Surface energy, density of states near the Fermi level, mean nearest-neighbour distance and maximum atomic spin moment across films with (001) faces

VASP 6.6.1 calculations at the PBEsol level gave the surface energy, density of states near the Fermi level, mean nearest-neighbour distance and maximum atomic spin moment of the 9 films with (001) faces listed here.

```
crystal          crystal structure    film  surface energy (J/m²)  DOS within 0.2 eV of the Fermi level (states/eV per atom)  mean nearest-neighbour distance (Å)  max. spin moment of an atom (μB)
Ni2Pt(001)                    P2/m   6.3 Å                   1.80                                                       1.72                               2.4951                              0.85
Ni(001)                        fcc   3.5 Å                   2.58                                                       1.70                               2.3674                              0.71
NiPd(001)                     C2/m   4.3 Å                   2.09                                                       1.67                               2.4458                              0.80
Fe(001)                        bcc  11.2 Å                   3.04                                                       1.29                               2.4080                              2.88
Co(001)                        fcc  12.1 Å                   2.92                                                       1.16                               2.4194                              1.81
Co2Si(001)                    Pnma   7.0 Å                   2.63                                                       1.08                               2.2898                              1.10
FeB(001)                      Cmcm   7.4 Å                   3.47                                                       0.80                               1.9320                              1.67
Na2CdFeAs2(001)              P-4m2  14.4 Å                   0.23                                                       0.73                               2.7731                              2.95
GdP(001)                 rock salt  14.1 Å                   0.83                                                       0.10                               2.7988                              6.80
```

The maximum atomic spin moment is largest for GdP(001) (6.80 μB) and smallest for Ni(001) (0.71 μB). Where the density of states near the Fermi level is higher, the maximum atomic spin moment is mostly smaller. One exception: Fe(001) has a higher density of states near the Fermi level than Co2Si(001) (1.29 states/eV per atom against 1.08 states/eV per atom), while its maximum atomic spin moment is larger (2.88 μB against 1.10 μB). The maximum atomic spin moment averages 0.79 μB over the 3 crystals that contain nickel and 2.87 μB over all others.